The net spin moment per atom and degree of spin polarisation near the Fermi level of crystals that contain oxygen

In this table you will find 15 crystals that contain oxygen. I computed their net spin moment per atom and degree of spin polarisation near the Fermi level with PBEsol, running FLEUR. These values rest on structures that had already been relaxed, using PBE rather than the present method. The mean atomic mass in the table is not a result of the calculations. It follows directly from the formula.

| crystal | mean atomic mass (u) | net moment per atom (μB) | degree of spin polarisation (%) |
|---|---|---|---|
| SrRuO3 (cubic perovskite) | 47 | 0.4 | 8.87 |
| LaCrSbO (P4/nmm) | 82 | 0.7 | 30.70 |
| MoO2 (rutile) | 43 | 0.6 | 36.95 |
| Co2Ni3O5 (R-3m) | 37 | 1.0 | 46.07 |
| Ba2TaFeO6 (P4/mmm) | 61 | 0.4 | 55.94 |
| CoO (rock salt) | 37 | 1.5 | 80.86 |
| Eu3CoO4 (Pm-3m) | 72 | 2.8 | 82.35 |
| Sr2VO4 (I4/mmm) | 41 | 0.1 | 82.91 |
| BeNiO2 (P3m1) | 25 | 0.5 | 83.37 |
| AlRuBi2O6 (R3) | 64 | 0.1 | 90.47 |
| SmO (rock salt) | 83 | 2.9 | 95.96 |
| CdCoO2 (P4/mmm) | 51 | 0.8 | 98.56 |
| Ba2HfVO6 (P4/mmm) | 60 | 0.1 | 99.56 |
| Ba2CoMoO6 (Fm-3m) | 53 | 0.3 | 99.98 |
| SmY2ClO4 (P4/mmm) | 53 | 0.6 | 100.00 |

For CoO and Eu3CoO4 the degree of spin polarisation near the Fermi level is nearly the same, 80.86 % and 82.35 %, whereas the net spin moment per atom is clearly different, 1.5 μB and 2.8 μB. I can make out no clear relation between degree of spin polarisation near the Fermi level and net spin moment per atom in this table.

These calculations do not tell me whether all of these crystals can be made, and some of them exist only on paper.